Calculated minimum direct gaps of crystals that contain oxygen

Calculations with r2SCAN+rVV10 in VASP 6.6.1 were carried out for 14 crystals that contain oxygen. The resulting minimum direct gaps are summarized in the table. The crystal structures had previously been relaxed with PBEsol. It should be kept in mind that the mean atomic mass follows from the formula and is not a calculated result.

```
crystal,structure,mean atomic mass (u),minimum direct gap (eV)
SiO2,P6_222,20.0,6.3
Sc3InO6,Cm,34.6,4.3
HfTiO4,I4_1/amd,48.4,4.1
LaScO3,P6_3/mmc,46.4,3.8
HfTiO4,P2_1/m,48.4,3.3
ZrHfTiPb3O9,P3m1,72.2,3.3
LiTaO3,P4/mbm,47.2,3.2
ScNbO4,I-4m2,33.6,2.8
Hf2TiO6,P-3m1,55.6,2.4
GaCuO2,P6_3/mmc,41.3,2.2
TaPb2BiO6,Amm2,90.0,2.1
MgZn2O3,I-4m2,33.8,1.9
PbGeO3,C2/m,65.6,1.8
BaAl2SnO6,R32,40.6,0.7
```

Values of the minimum direct gap range from 0.7 eV for BaAl2SnO6 to 6.3 eV for SiO2. No clear relation between mean atomic mass and minimum direct gap is apparent in this table.